The following 9 films that contain scandium are shown with minimum direct gap, electron affinity and ionisation energy. The calculations used HSEsol and were run in VASP. The geometries come from an earlier relaxation with PBE.

| crystal | crystal structure | film | minimum direct gap (eV) | electron affinity (eV) | ionisation energy (eV) |
|---|---|---|---|---|---|
| YSc3In3Bi2N9(010) | – | 7 Å, Bi at the surface | 1.25 | 2.91 | 4.16 |
| ScAlN2(110) | P4/mmm | 8.7 Å | 2.49 | 1.89 | 4.38 |
| Lu2Sc2BiSb2As(11-20) | – | 9 Å, As at the surface | 1.02 | 3.84 | 4.38 |
| YScInN3(010) | – | 7 Å, Y at the surface | 2.45 | 2.31 | 4.55 |
| YScAlInN4(010) | Cm | 8.8 Å | 2.24 | 2.59 | 4.82 |
| Sc2GaN3(10-10) | P-3m1 | 10.9 Å | 2.18 | 3.04 | 4.99 |
| ScInN2(11-20) | R-3m | 6.6 Å | 1.25 | 3.77 | 5.02 |
| ScAlGaN3(11-20) | P3m1 | 9.2 Å | 2.10 | 2.99 | 5.09 |
| YScO3(11-20) | P3m1 | 7.1 Å | 4.45 | 1.38 | 5.57 |

In general, the larger the minimum direct gap, the smaller the electron affinity. An exception is Sc2GaN3(10-10). It has a larger minimum direct gap than YSc3In3Bi2N9(010) (2.18 eV and 1.25 eV), yet a larger electron affinity (3.04 eV and 2.91 eV).